## Bulk modulus, transverse speed of sound and density of crystals that contain calcium

For 9 crystals that contain calcium, the bulk modulus, transverse speed of sound and density were calculated with SevenNet-0, using SevenNet 0.13.0, and the results are collected in the following table.

```
crystal             structure  bulk modulus (GPa)  transverse speed of sound (km/s)  density (g/cm³)
CaNbO3       cubic perovskite                 179                             3.529             4.53
CaNb2O6                 Fm-3m                 187                             4.670             4.20
SrCa3In2Pd4                P1                  54                             1.567             5.90
SrCaInPd2                  Cc                  51                             1.502             6.06
CaMgTe4                P2_1/c                  34                             1.115             4.84
CaSb2O6                 Fm-3m                 163                             4.445             5.15
CaSnO3       cubic perovskite                 151                             4.092             5.11
Ca2TiNbO6                Pmm2                 128                             3.319             4.12
BaCaHf2O6               Fm-3m                 166                             3.651             7.29
```

A tendency can be seen in the table: a higher bulk modulus mostly comes with a higher transverse speed of sound. Not every pair follows this pattern. For CaNbO3 the bulk modulus is 179 GPa and for CaSb2O6 it is 163 GPa, so CaNbO3 has the higher bulk modulus, yet the transverse speed of sound of CaNbO3, 3.529 km/s, is lower than the 4.445 km/s of CaSb2O6. The bulk modulus is highest for CaNb2O6, at 187 GPa, and lowest for CaMgTe4, at 34 GPa. These calculations do not determine whether every crystal listed can be made. Several exist only on paper.